Crystals that contain tantalum: volume per atom, effective electron mass and band gap

The calculations used PBEsol as implemented in VASP 6.6.1. They were carried out for 11 crystals that contain tantalum. The table gives the resulting volume per atom, effective electron mass and band gap. Mean atomic masses come from the formulas alone. No calculation was needed for them.

<table>
<tr><th>crystal</th><th>volume per atom (Å³)</th><th>mean atomic mass (u)</th><th>electron mass (mₑ)</th><th>band gap (eV)</th></tr>
<tr><td>TaNbH2O6 (R3)</td><td>8.91</td><td>37.19</td><td>0.591</td><td>2.2</td></tr>
<tr><td>TaNb2AsO10 (P4mm)</td><td>17.49</td><td>42.98</td><td>0.376</td><td>0.9</td></tr>
<tr><td>Y4TaNb2SbO16 (C2)</td><td>12.11</td><td>45.84</td><td>2.788</td><td>3.3</td></tr>
<tr><td>Ca3Ta2O8 (R-3m)</td><td>14.37</td><td>46.93</td><td>0.447</td><td>4.1</td></tr>
<tr><td>Y3TaO7 (C222_1)</td><td>13.10</td><td>50.88</td><td>1.099</td><td>3.5</td></tr>
<tr><td>YTaGe2O6 (P4/mmm)</td><td>13.94</td><td>51.11</td><td>0.241</td><td>0.6</td></tr>
<tr><td>BaSrScTaO6 (P4/nmm)</td><td>13.52</td><td>54.69</td><td>0.539</td><td>3.1</td></tr>
<tr><td>YTaO4 (I4_1/a)</td><td>12.11</td><td>55.64</td><td>1.782</td><td>4.3</td></tr>
<tr><td>Ta3SbO10 (Pmm2)</td><td>13.81</td><td>58.90</td><td>0.612</td><td>1.3</td></tr>
<tr><td>Ta2PbO6 (Pnma)</td><td>13.32</td><td>73.90</td><td>1.081</td><td>2.6</td></tr>
<tr><td>TaTlO3 (Fd-3m)</td><td>15.07</td><td>86.67</td><td>0.320</td><td>0.3</td></tr>
</table>

Where the band gap is larger, the effective electron mass is mostly larger too. Ca3Ta2O8 and Ta2PbO6 go against this tendency. Ca3Ta2O8 has the larger band gap, 4.1 eV against 2.6 eV. Yet its effective electron mass is smaller, 0.447 mₑ against 1.081 mₑ. The largest band gap in the table belongs to YTaO4, with 4.3 eV. The smallest belongs to TaTlO3, with 0.3 eV.